For this comparison I took 7 crystals of space group P-3m1 that contain selenium and calculated their density, volume per atom and formation energy with PET-OMat-S+D3(BJ), using UPET 0.3.1.

```
crystal   density (g/cm³)  volume per atom (Å³)  formation energy (eV/atom)
W2Se3S               9.10                 19.36                     -0.6492
PSe                  4.69                 19.48                      0.0551
Sc2SeS2              2.88                 26.89                     -1.5253
Si2SeS3              3.38                 18.95                     -0.6173
Al4SeS3              2.65                 22.18                     -0.8444
Bi3TeSe2             8.23                 30.69                     -0.2577
W2TeSe3              9.63                 21.04                     -0.4153
```

The volumes per atom range from 18.95 Å³ for Si2SeS3 up to 30.69 Å³ for Bi3TeSe2. The volume per atom tells me little about the density here. The two do not seem to be related in any clear way. A crystal's density is its mean atomic mass over its volume per atom. If the mass is given in u and the volume in Å³, a factor of 1.6605 converts the result to g/cm³.